Calculated values of lattice parameter a and transverse speed of sound for 10 crystals of space group P3m1 that contain arsenic are given below. All runs used PBE in CP2K.

| crystal | a (Å) | transverse speed of sound (km/s) |
|---|---|---|
| In2AsP | 4.30 | 2.3 |
| Ga2AsP | 3.98 | 3.1 |
| GaAlAs2 | 4.06 | 3.0 |
| InSbAsN | 4.20 | 1.8 |
| Al2AsP | 3.97 | 3.8 |
| Al2AsN | 3.56 | 3.4 |
| Al3As2P | 4.00 | 3.7 |
| AlIn2AsP2 | 4.16 | 2.8 |
| B3AsPN | 3.10 | 4.6 |
| Al3SbAs2 | 4.17 | 3.1 |

- At the top of the range for transverse speed of sound stood B3AsPN with 4.6 km/s, and at the bottom stood InSbAsN with 1.8 km/s.
- Crystals with a larger lattice parameter a mostly had a lower transverse speed of sound.
- Al3SbAs2 and GaAlAs2 were one exception. Although Al3SbAs2 had the larger lattice parameter a (4.17 Å, against 4.06 Å for GaAlAs2), its transverse speed of sound of 3.1 km/s was higher than the 3.0 km/s of GaAlAs2.
- Although the lattice parameter a was almost equal for InSbAsN and Al3SbAs2 (4.20 Å, 4.17 Å), the transverse speed of sound was 1.8 km/s for InSbAsN and 3.1 km/s for Al3SbAs2.
- The 3 crystals that contain indium had a mean transverse speed of sound of 2.3 km/s. The others had a mean of 3.5 km/s.
- With one element replaced by the next one down its group, the transverse speed of sound went down each time (Al2AsP 3.8 km/s, Ga2AsP 3.1 km/s, In2AsP 2.3 km/s).